The table below lists the lattice parameter a and density of 9 crystals of space group R3m that contain silver. I calculated all values with EAM in LAMMPS 22 Jul 2025.

| crystal | a (Å) | density (g/cm³) |
|---|---|---|
| AlCuAg | 2.7998 | 7.171 |
| Al3CuAg | 2.8262 | 5.288 |
| CoNi3Ag4 | 2.7486 | 9.582 |
| NiCu2Ag | 2.6770 | 9.135 |
| AlCu2Ag2 | 2.7986 | 8.109 |
| AlCu3Ag | 2.7362 | 7.613 |
| Al3Cu3Ag | 2.7792 | 6.051 |
| Cu3AgPt | 2.6862 | 12.136 |
| Cu2AgPt | 2.6991 | 12.889 |

No crystal in the table has a lattice parameter a above that of Al3CuAg (2.8262 Å) or below that of NiCu2Ag (2.6770 Å). As a rule, where the density is higher, the lattice parameter a is smaller.

Compare Cu2AgPt with NiCu2Ag: with density values of 12.889 g/cm³ and 9.135 g/cm³, the density of Cu2AgPt is higher. Its lattice parameter a, however, is larger, at 2.6991 Å against 2.6770 Å. The 5 crystals that contain aluminium have a mean lattice parameter a of 2.7880 Å. For the others the mean is 2.7027 Å.